Substitution energy, density of states near the Fermi level and change in volume per atom for silicon-doped crystals

This table holds substitution energy, density of states near the Fermi level and change in volume per atom of 16 silicon-doped crystals. None of it is measured. I calculated everything with PBEsol in VASP.

```
crystal     crystal structure                                                               defect  substitution energy (eV)  DOS within 0.4 eV of the Fermi level (states/eV per atom)  change in volume (%)
Sb                       R-3m                                           Si-doped, cell of 32 atoms                       0.6                                                        0.3                  −1.3
AuSb2                    Pa-3                                           Si-doped, cell of 24 atoms                       0.4                                                        0.4                  −2.1
Al4Ag                   P-6m2                                           Si-doped, cell of 40 atoms                       0.3                                                        0.4                  −0.4
YSb                 rock salt                                           Si-doped, cell of 32 atoms                       1.3                                                        0.2                  −1.1
PtBiSb                     R3                                           Si-doped, cell of 24 atoms                       0.3                                                        0.3                  −1.6
ScNi2Sb               Heusler                                           Si-doped, cell of 32 atoms                      −0.5                                                        0.5                  −1.5
AlAg                       Pm                                           Si-doped, cell of 32 atoms                       0.5                                                        0.3                  −0.2
BaAl4                  I4/mmm  Si-doped, −1.5% biaxial strain in the (001) plane, cell of 25 atoms                      −0.1                                                        0.4                  −1.0
CaZn2Sb2                P-3m1                                           Si-doped, cell of 30 atoms                       0.6                                                        0.1                  −2.0
ZrAl2                P6_3/mmc                                           Si-doped, cell of 36 atoms                       0.0                                                        0.4                  −0.7
Al5Ni2                   R-3m                                           Si-doped, cell of 28 atoms                       0.1                                                        0.4                  −0.6
Ga2InBi2Sb               P3m1                                           Si-doped, cell of 24 atoms                       0.9                                                        0.2                   0.5
Ti2Al9W                P4/mmm                                           Si-doped, cell of 24 atoms                       0.3                                                        0.6                  −0.8
Ti3NbC4                  Pmmm                                           Si-doped, cell of 32 atoms                       3.2                                                        0.3                   3.4
SrMgCuSb2                P3m1                                           Si-doped, cell of 30 atoms                       1.4                                                        0.5                  −1.4
Nb6BiSb                  Pm-3                                           Si-doped, cell of 32 atoms                      −0.1                                                        0.8                  −1.1
```

The change in volume per atom is largest for Si-doped Ti3NbC4, with 3.4 %, and smallest for Si-doped AuSb2, with −2.1 %. The change in volume per atom does not track the substitution energy here, as far as I can see. I split the table: 9 crystals contain antimony, with a mean change in volume per atom of −1.3 %. The rest have a mean of 0.0 %.